# The work function and density of states near the Fermi level of films with (110) faces

The following table lists 6 films with (110) faces together with their work function and density of states near the Fermi level, values that were obtained from HSE06 calculations carried out in the unnamed plane-wave code. The calculations start from crystal structures that had already been relaxed with r2SCAN.

| crystal | crystal structure | film | work function (eV) | DOS within 0.2 eV of the Fermi level (states/eV per atom) |
|---|---|---|---|---|
| Sc5As4Se(110) | I4/m | 18.1 Å | 3.63 | 0.20 |
| Ag4TeSe5(110) | I4/m | 6.2 Å | 5.53 | 0.48 |
| FeSi(110) | CsCl type | 5.8 Å | 4.80 | 0.31 |
| TiRu2Si(110) | Heusler | 14.7 Å | 4.25 | 0.20 |
| AlPd(110) | P2_13 | 13.7 Å | 4.58 | 0.29 |
| YPt2Ge2(110) | P4/nmm | 8.4 Å | 4.27 | 0.23 |

The work function and the density of states near the Fermi level broadly move together in this set, so that crystals with a larger work function mostly show a higher density of states near the Fermi level as well.